This table holds calculated values, not measured ones: the formation energy, mean nearest-neighbour distance and density of 11 crystals that contain potassium, obtained with SevenNet-l3i5+D3(BJ) in SevenNet. I did not calculate the mean atomic mass. It comes directly from the chemical formula.

| crystal | structure | mean atomic mass (u) | formation energy (eV/atom) | mean nearest-neighbour distance (Å) | density (g/cm³) |
|---|---|---|---|---|---|
| KPH2SO3 | Cm | 19.02 | -1.584 | 1.50 | 2.23 |
| KBe2BO3F2 | R32 | 17.10 | -2.881 | 1.60 | 2.40 |
| KN3 | R-3m | 20.28 | -0.286 | 1.61 | 1.62 |
| KCdCO3F | P-6m2 | 32.93 | -1.815 | 1.78 | 3.82 |
| RbK2Ta3B2O12 | Amm2 | 46.01 | -2.680 | 1.85 | 5.70 |
| Rb2KTa3B2O12 | Amm2 | 48.32 | -2.671 | 1.86 | 5.95 |
| KScZr2O6 | Amm2 | 36.25 | -3.038 | 2.11 | 4.20 |
| KAgO2 | P2_1/c | 44.74 | -0.626 | 2.18 | 4.87 |
| Rb2KAsCl3F3 | Fmm2 | 44.83 | -2.114 | 2.49 | 2.97 |
| KF | rock salt | 29.05 | -2.875 | 2.67 | 2.53 |
| K2Na2GeSe4 | Fddd | 56.97 | -0.960 | 2.68 | 3.16 |

- Of all the crystals here, K2Na2GeSe4 has the largest mean nearest-neighbour distance (2.68 Å), while KPH2SO3 has the smallest (1.50 Å).
- Crystals with a higher mean atomic mass mostly have a larger mean nearest-neighbour distance as well.
- Compare RbK2Ta3B2O12 with KF. Although RbK2Ta3B2O12 has the higher mean atomic mass, 46.01 u against 29.05 u, its mean nearest-neighbour distance of 1.85 Å is smaller than that of KF, 2.67 Å.